### Single layers compared by work function, maximum atomic spin moment and density of states near the Fermi level

For 8 single layers, the work function, maximum atomic spin moment and density of states near the Fermi level were calculated with r2SCAN, using GPAW. The results are collected in the table that follows. Before these calculations, the structures were relaxed with a different method, PBE.

```
crystal    work function (eV)  max. spin moment of an atom (μB)  DOS within 0.2 eV of the Fermi level (states/eV per atom)
TiCl3                   5.420                              0.79                                                       0.83
VS2                     5.548                              0.98                                                       0.31
Hf2VSe2S4               6.029                              1.22                                                       0.24
VSe2                    5.150                              1.28                                                       0.44
Hf2VSe6                 5.878                              1.42                                                       0.34
VCl3                    6.289                              1.90                                                       0.58
CrSe2                   6.070                              2.62                                                       0.60
FeCl2                   5.371                              3.53                                                       0.74
```

The maximum atomic spin moment does not appear to follow the work function in any recognisable way here. The work function ranges from 5.150 eV for VSe2 to 6.289 eV for VCl3. Hf2VSe2S4 and CrSe2 have nearly the same work function, 6.029 eV and 6.070 eV, but clearly different maximum atomic spin moments: 1.22 μB and 2.62 μB.